Effective hole mass, band gap, effective electron mass and mean nearest-neighbour distance of crystals of space group P-43m

Below are 6 crystals of space group P-43m, each with its effective hole mass, band gap, effective electron mass and mean nearest-neighbour distance as calculated with PBE in SIESTA 5.4.2.

| crystal | hole mass (mₑ) | band gap (eV) | electron mass (mₑ) | mean nearest-neighbour distance (Å) |
|---|---|---|---|---|
| TaCu3Se4 | 0.707 | 1.610 | 1.02 | 2.4781 |
| Na3CaLaSe4 | 1.381 | 2.437 | 0.86 | 2.8809 |
| Ti3SiC4 | 1.315 | 0.648 | 0.69 | 1.9813 |
| TaCu3S4 | 0.853 | 1.954 | 1.24 | 2.3440 |
| GaB3As4 | 0.200 | 0.681 | 0.25 | 2.1888 |
| TaCu3Te4 | 0.456 | 1.118 | 0.89 | 2.6345 |

The mean nearest-neighbour distance ranges from 1.9813 Å for Ti3SiC4 up to 2.8809 Å for Na3CaLaSe4. Crystals with a larger mean nearest-neighbour distance mostly have a larger band gap too. TaCu3S4 and TaCu3Te4 are one counterexample. The mean nearest-neighbour distance of TaCu3Te4 (2.6345 Å) is larger than that of TaCu3S4 (2.3440 Å), but the band gap of TaCu3Te4 (1.118 eV) is smaller than that of TaCu3S4 (1.954 eV). In TaCu3S4 2.3440 Å, TaCu3Se4 2.4781 Å, TaCu3Te4 2.6345 Å, one element moves down its group and the mean nearest-neighbour distance increases step by step.